A table of crystals of space group C2/m with their effective electron masses

We consider 10 crystals of space group C2/m. Their effective electron masses, given in the table, are results of LAK calculations carried out in VASP. It should be mentioned that the crystal structures had been relaxed with PBE before these values were calculated. The mean atomic mass requires no calculation of the kind described above, since it is fixed by the formula.

```
crystal      mean atomic mass (u)  electron mass (mₑ)
ZnSiO3                         28               0.338
YSc2Al3N6                      29               0.353
Li12IBr2Cl9                    29               0.474
Li12I2BrCl9                    31               0.474
Sr2HfTiO6                      50               0.850
Sr2HfSnO6                      57               0.404
La4Y2O9                        58               1.305
Sr2HfPbO6                      66               0.411
TaPb2SbS6                      91               0.255
TaPb2BiS6                     100               0.332
```

In this table, the effective electron mass and the mean atomic mass show no clear relation to each other. The effective electron mass is largest for La4Y2O9, which reaches 1.305 mₑ, and smallest for TaPb2SbS6, which has 0.255 mₑ.